## Results for crystals of space group C2: net spin moment per atom, mean nearest-neighbour distance and band gap

Below are the net spin moment per atom, mean nearest-neighbour distance and band gap of 9 crystals of space group C2. All values were calculated at the PBEsol level with the unnamed code.

```
crystal,net moment per atom (μB),mean nearest-neighbour distance (Å),band gap (eV)
GaFe2AgTe4,0.82,2.5747,0.00
Fe2Cu2Te3S,0.61,2.3034,0.00
Co6AsP,0.71,2.2300,0.00
V6O7F5,0.61,1.9119,0.00
CaFe2Si4O12,0.53,1.6973,0.76
CaCo2Si4O12,0.42,1.6947,0.00
Li4VCO6,0.08,1.6613,0.33
LiNiP2O7,0.09,1.6117,0.00
LiVP3HO10,0.12,1.5261,0.00
```

Crystals with a larger mean nearest-neighbour distance tend to have a larger net spin moment per atom as well, although the trend is not strict. An exception is Li4VCO6: its mean nearest-neighbour distance (1.6613 Å) is larger than that of LiVP3HO10 (1.5261 Å), yet its net spin moment per atom (0.08 μB) is smaller than that of LiVP3HO10 (0.12 μB). LiVP3HO10 shows the smallest mean nearest-neighbour distance (1.5261 Å), and GaFe2AgTe4 the largest (2.5747 Å).